## Calculated band gaps for crystals of space group Pm

Below are the calculated band gaps of 10 crystals of space group Pm. The calculations used r2SCAN+D3(BJ) as implemented in VASP 6.6.1. The crystal structures used here had been relaxed beforehand with PBE. The mean atomic mass in the table comes from the formula of each crystal rather than from the calculations.

```
crystal       band gap (eV)  mean atomic mass (u)
Ga4Te2SeS               1.1                  80.6
Cs2LiSbI4Br2            0.6                 106.2
Al3InSb2P2              0.4                  62.7
AlGa6InAs8              0.5                  72.5
Al4Te2SeS               1.8                  59.3
Mg3In3Si2               0.0                  59.2
Mg3In3Ge2               0.0                  70.3
SiGe5Sb8                0.0                  97.5
Si2GeN4                 3.9                  26.4
In4Te2SeS               1.0                 103.2
```

A steady decrease in band gap appears in the series Al4Te2SeS 1.8 eV, Ga4Te2SeS 1.1 eV, In4Te2SeS 1.0 eV, in which only one element changes, each time to the next member of its group. In this table, mean atomic mass and band gap show no clear relation to each other. The mean band gap is 0.4 eV for the 5 crystals that contain indium and 1.5 eV for all other entries. Al4Te2SeS and Mg3In3Si2 have nearly the same mean atomic mass (59.3 u and 59.2 u), yet their band gaps differ clearly: 1.8 eV and 0.0 eV.